**Table of crystals of space group Pmm2 with their mean nearest-neighbour distance and minimum direct gap**

Calculations with r2SCAN+rVV10, run in VASP, provide the mean nearest-neighbour distance and minimum direct gap of the 10 crystals of space group Pmm2 in the table below.

```
crystal    mean nearest-neighbour distance (Å)  minimum direct gap (eV)
AlB3N4                                    1.50                      3.4
GaBN2                                     1.54                      2.6
ScBN2                                     1.61                      1.1
ScTaSn2O6                                 2.00                      2.4
ScNbPb2O6                                 2.04                      2.7
Sr2TaBiO6                                 2.10                      2.5
Sr2ZrPbO6                                 2.19                      1.8
AlGaSbAs                                  2.52                      0.7
WMo3Se8                                   2.53                      1.3
GaIn3As4                                  2.54                      0.2
```

The smallest minimum direct gap belongs to GaIn3As4 (0.2 eV), the largest minimum direct gap to AlB3N4 (3.4 eV). In most cases, a crystal with a larger minimum direct gap shows a smaller mean nearest-neighbour distance. The tendency does not hold for Sr2TaBiO6 and ScBN2. Although Sr2TaBiO6 has a larger minimum direct gap (2.5 eV against 1.1 eV), its mean nearest-neighbour distance is larger than that of ScBN2 (2.10 Å against 1.61 Å). Splitting the table, we find a mean minimum direct gap of 1.2 eV for the 3 crystals that contain gallium and of 2.2 eV for all others.